Crystals that contain cadmium: minimum optical phonon frequency, minimum direct gap, transverse speed of sound and elastic constant C12

Calculations with r2SCAN in VASP provide the minimum optical phonon frequency, minimum direct gap, transverse speed of sound and elastic constant C12 of 10 crystals that contain cadmium, which are given in the table below.

```
crystal                    min. optical phonon at Γ (cm⁻¹)  minimum direct gap (eV)  transverse speed of sound (km/s)  C12 (GPa)
K4CdAs2 (R-3m)                                          37                    1.060                             1.746        9.6
CaCd2Sb2 (P-3m1)                                        47                    0.576                             1.942       32.7
SrCd2As2 (P-3m1)                                        62                    0.655                             2.319       33.8
CsCdF3 (cubic perovskite)                               82                    5.261                             2.278       39.4
Cd2TeSe (I-42d)                                         38                    1.024                             1.622       40.2
CaCd2P2 (P-3m1)                                         77                    1.333                             2.780       41.2
CdSiP2 (I-42d)                                          70                    1.615                             3.296       59.0
CdF2 (fluorite)                                        235                    4.234                             2.355       76.7
Cd2GeO4 (I-42d)                                         61                    1.601                             1.689       82.4
MgAl4CdO8 (F-43m)                                      175                    4.332                             4.445      168.2
```

The highest transverse speed of sound is found for MgAl4CdO8 and the lowest for Cd2TeSe. On the whole, the crystals with the higher transverse speed of sound are also those with the higher minimum optical phonon frequency. CdSiP2 and CsCdF3 form an exception: with transverse speed of sound values of 3.296 km/s and 2.278 km/s, the minimum optical phonon frequency of CdSiP2 (70 cm⁻¹) is lower than that of CsCdF3 (82 cm⁻¹). With transverse speed of sound values of 2.319 km/s and 2.355 km/s, SrCd2As2 and CdF2 are close in this respect. Their minimum optical phonon frequencies, 62 cm⁻¹ and 235 cm⁻¹, are not.